## Calculated minimum optical phonon frequency and elastic constant C11 of crystals that contain nickel

The minimum optical phonon frequency and elastic constant C11 of 16 crystals that contain nickel are given below. These values come from calculations with PET-OMat-S in UPET.

```
crystal             min. optical phonon at Γ (cm⁻¹)  C11 (GPa)
TiNiSi (P-62m)                                  130      265.8
NiIr3Si4 (R3)                                    92      332.7
FeNi9 (P-6m2)                                    41      303.1
Fe2NiRh (P4/mmm)                                 94      170.9
NiCu2Ag (P4/mmm)                                122      177.2
TiAlNiCu (P4mm)                                 145      137.0
Zn2Ni2SbAs (P4mm)                                84      126.4
Mn3Fe2Ni5 (P4/mmm)                               83      139.4
Ni2TeSe (P-3m1)                                  39      142.0
Zr2FeNi3 (R-3m)                                  97      192.5
AlCoNi2 (R-3m)                                  104      273.1
Li4GaNi5 (P4/m)                                  82      141.0
Al2NiRu (P4/mmm)                                161      265.6
Fe4Ni3Pt (I4/mmm)                               110      325.8
Co2NiPdAs2 (P-62m)                              -26      179.3
NiTe (NiAs type)                                 97      144.8
```

For Al2NiRu the minimum optical phonon frequency is 161 cm⁻¹, the highest value in the table. For Co2NiPdAs2 it is -26 cm⁻¹, the lowest value. Plotting the elastic constant C11 against the minimum optical phonon frequency would give a scattered picture. In this table the two show no clear connection. Look at the signs of the phonon frequencies in the table. A negative value marks an imaginary frequency. Such a frequency tells us that this form of the structure is not stable.